Table of maximum atomic spin moment and density of states near the Fermi level for crystals of three elements

Listed below are 14 crystals of three elements with their maximum atomic spin moment and density of states near the Fermi level. These are calculated values, obtained with PBEsol in SIESTA 5.4.2. Before these calculations, the structures were relaxed with PBE.

| crystal | structure | max. spin moment of an atom (μB) | DOS within 0.2 eV of the Fermi level (states/eV per atom) |
|---|---|---|---|
| MnCo4Ni3 | P-4m2 | 2.92 | 1.101 |
| MnFeCo2 | Immm | 2.65 | 1.003 |
| Fe2CoNi | Pmmm | 2.60 | 0.997 |
| AlCoAg | P3m1 | 1.14 | 0.797 |
| MnCoGe | P6_3/mmc | 2.79 | 0.774 |
| Ni2CuO3 | I4/mmm | 1.30 | 0.625 |
| FeCoB2 | Pmn2_1 | 1.26 | 0.598 |
| RuPbO3 | cubic perovskite | 1.00 | 0.590 |
| Nb4VN5 | I4/mmm | 1.20 | 0.547 |
| CuSn3O4 | P4/mmm | 0.00 | 0.504 |
| LaFeO3 | cubic perovskite | 2.83 | 0.434 |
| TiMn2B6 | R-3m | 2.06 | 0.426 |
| Cr2MoN3 | Immm | 2.48 | 0.418 |
| CrHI | P6_3/mmc | 3.77 | 0.248 |

The maximum atomic spin moment does not follow the density of states near the Fermi level in any clear way here. Taking separately the 6 crystals that contain cobalt, I find a mean density of states near the Fermi level of 0.878 states/eV per atom, compared with 0.474 states/eV per atom for the other crystals.